**Calculated band gaps for crystals that contain aluminium**

For 10 crystals that contain aluminium, band gaps were computed using vdW-DF-cx in SIESTA 5.4.2, and the results are collected below. Before these calculations, all structures had been relaxed using PBE. No calculation lies behind the mean atomic mass. It is fixed by the composition in the formula.

```
crystal	structure	mean atomic mass (u)	band gap (eV)
AlB5N6	P31m	14	5.164
La3AlO6	R-3	54	3.876
AlGaO3	C2/m	29	2.910
ScAl2N3	Cc	23	2.909
AlInCdO4	Imma	45	1.347
Al7Sb3AsP3	P1	52	1.196
NbAlWN3	P-62m	58	0.000
Al4CuIr	I422	61	0.000
AlRh	CsCl type	65	0.000
Al2Cu3Ag3	R-3m	71	0.000
```

Broadly, where the band gap is larger, the mean atomic mass is lower. Compare La3AlO6 with ScAl2N3. The band gap of La3AlO6 is 3.876 eV, that of ScAl2N3 2.909 eV, and yet the mean atomic mass of La3AlO6 (54 u) is higher than that of ScAl2N3 (23 u).